Crystals of four elements: band gap and effective electron mass

Calculations with r2SCAN+rVV10, run in the unnamed code, supplied the band gap and effective electron mass of the 9 crystals of four elements collected in the table below. Before these calculations, the crystal structures had been relaxed with a different method, rVV10. One column stands apart: the mean atomic mass is read off the formula, not obtained from the calculations.

| crystal | mean atomic mass (u) | band gap (eV) | electron mass (mₑ) |
|---|---|---|---|
| LiCoH4O4 (P-1) | 13.39 | 2.0 | 1.11 |
| VMnP2S6 (C2) | 36.02 | 1.4 | 1.00 |
| Ge3SnSe2S2 (Pm) | 69.83 | 1.3 | 0.36 |
| NiCuH4O4 (P-1) | 19.03 | 1.2 | 2.17 |
| WMo3Te6Se2 (Imm2) | 116.27 | 0.8 | 0.76 |
| Ge6Sn2Te3Se5 (Pm) | 90.68 | 0.7 | 0.30 |
| GeBi2Te2S2 (R3m) | 115.70 | 0.6 | 0.19 |
| GeSnBi4Te8 (C2/m) | 146.29 | 0.6 | 0.14 |
| MnFeH4O4 (P2/m) | 17.88 | 0.5 | 0.40 |

Of all the crystals listed, NiCuH4O4 has the largest effective electron mass, namely 2.17 mₑ, and GeSnBi4Te8 the smallest, namely 0.14 mₑ. There is a general trend linking the two properties. Crystals whose effective electron mass is larger mostly have a mean atomic mass that is lower. The trend does not always hold. VMnP2S6 has a larger effective electron mass than MnFeH4O4 (1.00 mₑ against 0.40 mₑ), yet its mean atomic mass is higher: 36.02 u compared with 17.88 u. A mean effective electron mass of 0.25 mₑ for the 4 crystals that contain germanium stands against 1.09 mₑ for all the others.